**Point defects in crystals that contain tungsten and their calculated maximum shift of a host atom and outward shift of the neighbours**

All values of maximum shift of a host atom and outward shift of the neighbours in the table refer to 9 point defects in crystals that contain tungsten and were computed with VASP at the rev-vdW-DF2 level.

```
crystal,crystal structure,defect,max. shift of a host atom (Å),mean outward shift of neighbours (Å)
W3MoSe8,Pmm2,"W-on-Se antisite (site 2 of 4), cell of 24 atoms",0.160,-0.154
WTeSe,P3m1,"Se vacancy (site 4 of 4), cell of 35 atoms",0.151,-0.133
WMoTe4,P-6m2,"Mo vacancy, cell of 23 atoms",0.083,-0.069
WMoTe2S2,P-6m2,"S-on-Te antisite, cell of 24 atoms",0.053,-0.050
WS2,P6_3/mmc,"S vacancy, cell of 23 atoms",0.052,-0.044
W3Se2S4,Cm,"W vacancy (next to 5 S and 1 Se), cell of 26 atoms",0.178,-0.002
TaWSe4,P-6m2,"Se-on-W antisite, cell of 24 atoms",0.182,0.114
WMoTe3Se,Cm,"Se-on-W antisite (next to 3 Se and 3 Te), cell of 24 atoms",0.586,0.211
NbWTe4,P-6m2,"Te-on-Nb antisite, cell of 24 atoms",0.612,0.274
```

In general, a larger outward shift of the neighbours goes along with a larger maximum shift of a host atom in this set. For the S vacancy in WS2 and the W-on-Se antisite in W3MoSe8 the tendency does not hold. With -0.044 Å, the outward shift of the neighbours of the S vacancy in WS2 is larger than the -0.154 Å of the W-on-Se antisite in W3MoSe8, yet its maximum shift of a host atom, 0.052 Å, is smaller than 0.160 Å.